**Elastic constant C44, density, lattice parameter c and band gap of crystals of space group P312 that contain oxygen**

The table below holds elastic constant C44, density, lattice parameter c and band gap for 8 crystals of space group P312 that contain oxygen. All values were calculated with PBE using VASP.

```
crystal   C44 (GPa)  density (g/cm³)   c (Å)  band gap (eV)
KAuSeO6       13.51            4.926  6.1086            1.5
NbPbAsO6      34.41            6.138  5.4162            1.3
SrNbAsO6      35.94            4.639  5.3958            2.3
CaNbAsO6      37.91            4.340  5.0651            2.3
CdMoSnO6      22.01            5.863  4.8515            1.9
LiNiIO6        7.24            4.644  4.8250            1.1
LiPdClO6       4.68            4.176  4.7260            1.3
LiPtClO6       6.83            5.590  4.7172            0.9
```

In most rows a higher elastic constant C44 goes with a larger band gap. Counterexample: elastic constant C44 of NbPbAsO6 is higher than that of KAuSeO6 (34.41 GPa, 13.51 GPa), yet the band gap of NbPbAsO6 is smaller (1.3 eV, 1.5 eV). CaNbAsO6 has the highest elastic constant C44 in the table, 37.91 GPa. LiPdClO6 has the lowest, 4.68 GPa. As usual for PBE, the band gaps here are likely smaller than measured. Caveat: some of these crystals exist only on paper, and calculations of this kind do not show which of them can be made.